## Electron affinity and ionisation energy for single layers, as calculated

The following table holds 11 single layers. For each of them the electron affinity and ionisation energy were calculated with optB88-vdW, and the program used was SIESTA. The atomic positions and cell shapes come from an earlier relaxation with PBEsol.

| crystal | electron affinity (eV) | ionisation energy (eV) |
|---|---|---|
| WMoTe4 | 3.768 | 4.9 |
| PtSnS4 | 4.889 | 6.2 |
| CdGeCl6 | 5.178 | 7.8 |
| CdGeBr2Cl4 | 5.261 | 7.4 |
| ZrHfSe4 | 5.308 | 5.8 |
| CdGeBr4Cl2 | 5.365 | 7.1 |
| ZrHfS4 | 5.444 | 6.5 |
| CdGeBr6 | 5.476 | 7.0 |
| ZrHfSe2S2 | 5.492 | 6.0 |
| HfSnS4 | 6.340 | 6.6 |
| ZrSnS4 | 6.363 | 6.6 |

The electron affinity is largest for ZrSnS4, at 6.363 eV, and smallest for WMoTe4, at 3.768 eV. In this table, the electron affinity and the ionisation energy show no clear relation to each other. Splitting the table in two, we find a mean electron affinity of 5.864 eV for the 3 crystals that contain tin and of 5.162 eV for the rest.